For a first look at sheets that contain oxygen, the table shows the energy above the bulk, band gap and electron affinity of 10 of them, as calculated with r2SCAN+D3(BJ) in VASP 6.6.1.

| crystal | form | energy above the bulk (J/m²) | band gap (eV) | electron affinity (eV) |
|---|---|---|---|---|
| AlHO2 | 5 layers | 1.09 | 5.210 | 0.69 |
| MgH2O2 | single layer | 0.65 | 4.023 | 0.71 |
| ZnCdH4O4 | 2 layers | 0.62 | 2.737 | 1.52 |
| Cu2SO4 | 3 layers | 0.62 | 1.789 | 3.40 |
| MgCdH4O4 | single layer | 0.61 | 3.211 | 1.20 |
| Mg2H2O3 | 2 layers | 0.61 | 3.444 | 0.54 |
| LiHO | single layer | 0.43 | 4.706 | 0.71 |
| PbO | 3 layers | 0.36 | 2.648 | 2.28 |
| Sn2O3 | 2 layers | 0.35 | 1.994 | 3.43 |
| Tl2O | 2 layers | 0.35 | 1.136 | 3.79 |

Of all the crystals in the table, AlHO2 has the largest band gap, 5.210 eV, and Tl2O has the smallest, 1.136 eV. The electron affinity and the band gap tend to move in opposite directions: where the electron affinity is larger, the band gap is mostly smaller. LiHO and Mg2H2O3 go against this. With 0.71 eV, LiHO has the larger electron affinity (for Mg2H2O3 it is 0.54 eV), but the band gap of LiHO, 4.706 eV, is larger than that of Mg2H2O3, 3.444 eV.